Calculated Young's modulus, bulk modulus and density for crystals that contain nitrogen

The table lists 16 crystals that contain nitrogen. For each, it gives the Young's modulus, bulk modulus and density. All values were calculated with MACE-MPA-0 in MACE 0.3.16.

\begin{tabular}{lrrr}
\hline
crystal & Young's modulus (GPa) & bulk modulus (GPa) & density (g/cm³) \\
\hline
HfW3Mo2N6 (P-3m1) & 470 & 381.06 & 13.46 \\
ZrHfNb2N4 (Pmm2) & 413 & 309.43 & 9.36 \\
Zr2V3N5 (R-3m) & 274 & 245.12 & 6.64 \\
SiSn2N4 (spinel) & 304 & 196.08 & 6.59 \\
ZrCrSiN3 (P3m1) & 217 & 191.40 & 6.17 \\
Zn4Si2GeSnN8 (P1) & 226 & 166.91 & 5.49 \\
Y2Sc2GaN5 (R3m) & 247 & 177.67 & 5.45 \\
Ti3CN2 (C2/c) & 499 & 284.23 & 5.25 \\
Sc5InN6 (Cmmm) & 344 & 187.18 & 5.01 \\
InBPN (Pmc2\_1) & 70 & 88.87 & 4.90 \\
Ti7CrCN3 (C2) & 233 & 161.70 & 4.85 \\
YSc5N6 (P-3m1) & 357 & 182.74 & 4.56 \\
MgZn3Si4N8 (P1) & 273 & 184.51 & 4.32 \\
Sc4TiPN4 (Cm) & 249 & 132.62 & 4.24 \\
Al2Ga2PN3 (Pmm2) & 177 & 131.47 & 4.21 \\
Al3P2N (Pm) & 123 & 105.39 & 2.61 \\
\hline
\end{tabular}

Among these crystals, HfW3Mo2N6 has the highest density. Al3P2N has the lowest one. A higher bulk modulus mostly goes with a higher density. The link is not strict.

Ti3CN2 and ZrCrSiN3 break this trend. Ti3CN2 has the higher bulk modulus of the two, 284.23 GPa against 191.40 GPa. Yet its density is lower: 5.25 g/cm³ against 6.17 g/cm³. The mean density is 3.99 g/cm³ for the 4 crystals that contain phosphorus. It is 6.43 g/cm³ for the remaining ones.